The table lists distance to the site's neighbours and substitution energy for 13 antimony-doped crystals that contain oxygen. All values were calculated with PBEsol in Quantum ESPRESSO 7.5.

| crystal | crystal structure | defect | mean distance to neighbours (Å) | substitution energy (eV) |
|---|---|---|---|---|
| BaRuO3 | P6_3/mmc | Sb-doped, cell of 40 atoms | 2.0077 | -0.4 |
| Mg2ZnO3 | P-3m1 | Sb-doped, +1.2% biaxial strain in the (0001) plane, cell of 24 atoms | 2.2700 | 7.9 |
| SiGeSn2O8 | Cmmm | Sb-doped, cell of 48 atoms | 2.0486 | 1.8 |
| MgZnO2 | P4/mmm | Sb-doped, cell of 32 atoms | 2.2808 | 6.9 |
| Zn2SiO4 | I-42d | Sb-doped, cell of 28 atoms | 1.9777 | 6.2 |
| ZrTiPb2O6 | P4mm | Sb-doped, cell of 30 atoms | 2.1757 | 1.4 |
| La2SeO2 | P-3m1 | Sb-doped, cell of 30 atoms | 3.2083 | 3.5 |
| CdSnO3 | R32 | Sb-doped, cell of 30 atoms | 2.0665 | 1.0 |
| MgZn2O3 | P-3m1 | Sb-doped, +3% biaxial strain in the (0001) plane, cell of 24 atoms | 2.2726 | 6.4 |
| ZrSO | P2_13 | Sb-doped, cell of 24 atoms | 3.0394 | 4.1 |
| Ba2TaBiO6 | R-3 | Sb-doped, cell of 40 atoms | 2.3162 | 0.1 |
| CrO2 | P4_2/mnm | Sb-doped, cell of 24 atoms | 1.9780 | 1.9 |
| BaTiB2O6 | R-3 | Sb-doped, cell of 40 atoms | 2.1020 | 6.6 |

Sb-doped Mg2ZnO3 has the highest substitution energy in the table, 7.9 eV. Sb-doped BaRuO3 has the lowest substitution energy, -0.4 eV. Substitution energy says little about distance to the site's neighbours in this set. No clear pattern shows.